This table gives the Fermi velocity and density of states near the Fermi level of 7 crystals of space group P-6m2. The figures were calculated, using revPBE within SIESTA 5.4.2. We take the structures as relaxed with PBEsol, a separate method from the one behind the tabulated values. Unlike the other columns, the mean atomic mass is fixed by the formula and was not computed.

| crystal | mean Fermi velocity (×10⁵ m/s) | DOS within 0.2 eV of the Fermi level (states/eV per atom) | mean atomic mass (u) |
|---|---|---|---|
| Be3Sn | 7.2 | 0.45 | 36.44 |
| Be3Al | 8.6 | 0.29 | 13.50 |
| HfWN2 | 2.6 | 0.16 | 97.59 |
| TaNbP2 | 3.7 | 0.17 | 83.95 |
| Ta2AsP | 3.3 | 0.16 | 116.95 |
| NiCu3 | 5.5 | 0.51 | 62.33 |
| HfMoN2 | 2.4 | 0.27 | 75.61 |

The highest Fermi velocity in the table belongs to Be3Al, at 8.6 ×10⁵ m/s, and the lowest to HfMoN2, at 2.4 ×10⁵ m/s. There is a tendency, rather than a strict rule, for a higher Fermi velocity to accompany a lower mean atomic mass. Compare Ta2AsP with HfMoN2. The Fermi velocity is 3.3 ×10⁵ m/s for Ta2AsP and 2.4 ×10⁵ m/s for HfMoN2, so Ta2AsP has the higher Fermi velocity, but its mean atomic mass is higher: 116.95 u against 75.61 u.